The table lists formation energy, volume per atom, net spin moment per atom and density for 15 crystals of two elements. All values were calculated with PBE in VASP 6.6.1.

```
crystal   structure  formation energy (eV/atom)  volume per atom (Å³)  net moment per atom (μB)  density (g/cm³)
Mn2Si5       P4/mmm                     -0.2003                 13.59                       0.1              4.4
MnO2         P4_2nm                     -1.7036                  9.42                       0.0              5.1
LaNd           R-3m                      0.0120                 35.50                       2.1              6.6
CoCu2      fluorite                      0.6632                 14.12                       0.6              7.3
Fe3Ni2         R-3m                      0.0434                 11.54                       1.9              8.2
MnCu5          P2/m                      0.0767                 12.34                       0.6              8.4
CrNi4          I4/m                     -0.0090                 10.87                       0.0              8.8
CoCu3        P4/mmm                      0.1745                 11.82                       0.4              8.8
Co5Cu3         Pmm2                      0.1226                 11.30                       1.0              8.9
Co5Cu3        P-6m2                      0.0415                 11.27                       1.0              8.9
NiRu           P3m1                      0.1421                 12.54                       0.1             10.6
Ni3Ir          R-3m                      0.0633                 12.16                       0.6             12.6
Co3Ir      P6_3/mmc                      0.0134                 11.78                       1.2             13.0
Ni5Au3       I4/mmm                      0.1206                 13.60                       0.3             13.5
NiIr3    Cu3Au type                      0.0914                 13.82                       0.4             19.1
```

The mean net spin moment per atom is 0.2 μB for the 3 crystals that contain manganese, and 0.8 μB for the rest. Here the volume per atom of a crystal does not help to predict its net spin moment per atom.